# Table of density of states near the Fermi level and Fermi velocity for crystals that contain tantalum

For 11 crystals that contain tantalum, the table reports the density of states near the Fermi level and Fermi velocity as calculated with PBE in SIESTA 5.4.2. The crystal structures come from an earlier relaxation with a different method, PBEsol.

<table>
<tr><th>crystal</th><th>structure</th><th>DOS within 0.2 eV of the Fermi level (states/eV per atom)</th><th>mean Fermi velocity (×10⁵ m/s)</th></tr>
<tr><td>TaAs</td><td>wurtzite</td><td>1.126</td><td>4.089</td></tr>
<tr><td>TaAlCo2</td><td>P4/mmm</td><td>0.709</td><td>3.773</td></tr>
<tr><td>TaSi2</td><td>I4/mmm</td><td>0.276</td><td>7.695</td></tr>
<tr><td>TiTa</td><td>Cmmm</td><td>1.712</td><td>3.632</td></tr>
<tr><td>Ta2AlC</td><td>R-3m</td><td>0.645</td><td>4.093</td></tr>
<tr><td>TiTaGe2</td><td>Pmm2</td><td>0.444</td><td>6.107</td></tr>
<tr><td>TaNbW2</td><td>P4/mmm</td><td>0.646</td><td>7.052</td></tr>
<tr><td>ZrTaCu</td><td>I4mm</td><td>0.927</td><td>3.261</td></tr>
<tr><td>TaW2</td><td>CdI2 type</td><td>0.430</td><td>7.796</td></tr>
<tr><td>Ta2CoMo</td><td>Heusler</td><td>0.736</td><td>3.498</td></tr>
<tr><td>TaMo</td><td>CsCl type</td><td>0.577</td><td>8.147</td></tr>
</table>

As a rule, the Fermi velocity is lower where the density of states near the Fermi level is higher, with some exceptions. Against the trend, the Fermi velocity of TaAs is higher than that of Ta2CoMo, 4.089 ×10⁵ m/s against 3.498 ×10⁵ m/s, although its density of states near the Fermi level is higher, 1.126 states/eV per atom against 0.736 states/eV per atom.